# Formation energy, density and volume per atom of crystals that contain sulfur

For 7 crystals that contain sulfur we calculated the formation energy, density and volume per atom with PET-OMAD-S, using UPET, and the results are collected in the following table.

| crystal | structure | formation energy (eV/atom) | density (g/cm³) | volume per atom (Å³) |
|---|---|---|---|---|
| AlAgSeS | I2_12_12_1 | −0.66 | 4.58 | 22.275 |
| Zn3SeS2 | Cc | −0.77 | 4.65 | 20.207 |
| Zn2CdSeS2 | Cmc2_1 | −0.72 | 4.89 | 21.871 |
| BaS | CsCl type | −1.94 | 5.19 | 27.095 |
| ZnIn4HgS8 | F-43m | −0.58 | 5.27 | 22.077 |
| BePbTeS | R3m | −0.45 | 6.96 | 22.429 |
| Hg4Te3S | P-43m | −0.13 | 7.85 | 32.168 |

The highest density belongs to Hg4Te3S (7.85 g/cm³). The lowest density belongs to AlAgSeS (4.58 g/cm³). Crystals with a higher formation energy mostly have a higher density as well.

AlAgSeS and BaS go against this. Although AlAgSeS has the higher formation energy of the two, −0.66 eV/atom against −1.94 eV/atom, its density is lower, 4.58 g/cm³ against 5.19 g/cm³. The mean density is 4.71 g/cm³ for the 3 crystals that contain selenium and 6.32 g/cm³ for those that do not.